Zirconium vacancies compared by maximum shift of a host atom, defect formation energy and outward shift of the neighbours

For 14 zirconium vacancies, the maximum shift of a host atom, defect formation energy and outward shift of the neighbours were calculated with PET-MAD-S 1.6 in UPET, and the results are collected below.

| crystal | crystal structure | defect | max. shift of a host atom (Å) | defect formation energy (eV) | mean outward shift of neighbours (Å) |
|---|---|---|---|---|---|
| ZrHf3N4 | P4/mmm | Zr vacancy, cell of 31 atoms | 0.07 | 2.23 | 0.03 |
| ZrSi | Cmcm | Zr vacancy, cell of 27 atoms | 0.08 | 3.80 | -0.05 |
| Zr4CN3 | Pm-3m | Zr vacancy (next to 2 C and 4 N), cell of 31 atoms | 0.08 | 4.49 | 0.08 |
| Zr4Hf2CN5 | P3m1 | Zr vacancy (site 4 of 4), cell of 35 atoms | 0.10 | 2.75 | 0.09 |
| Zr3TaC4 | R-3m | Zr vacancy (site 1 of 2), cell of 31 atoms | 0.10 | 8.01 | 0.07 |
| Zr3Ti2C5 | C2/m | Zr vacancy (site 1 of 2), cell of 29 atoms | 0.11 | 9.08 | 0.07 |
| Zr8CN7 | C2/m | Zr vacancy (site 4 of 4), cell of 31 atoms | 0.11 | 3.09 | 0.10 |
| Zr2CN | P4/mmm | Zr vacancy (next to 5 C and 1 N), cell of 47 atoms | 0.13 | 7.27 | 0.08 |
| Zr6CN5 | P-3m1 | Zr vacancy (site 2 of 3), cell of 35 atoms | 0.15 | 3.14 | 0.13 |
| ZrTiSi2 | Pmc2_1 | Zr vacancy, cell of 31 atoms | 0.17 | 3.58 | -0.12 |
| ZrRe2 | P6_3/mmc | Zr vacancy, cell of 35 atoms | 0.23 | 3.83 | -0.03 |
| Zr10Al6O | P-31m | Zr vacancy (site 2 of 3), cell of 33 atoms | 0.24 | 2.37 | -0.08 |
| ZrPt3Si4 | Pm | Zr vacancy, cell of 31 atoms | 0.48 | 2.06 | -0.13 |
| Zr2HfS6 | – | Zr vacancy, sheet, cell of 26 atoms | 1.88 | 7.94 | -0.28 |

For these crystals, there is no evident connection between the outward shift of the neighbours and the defect formation energy.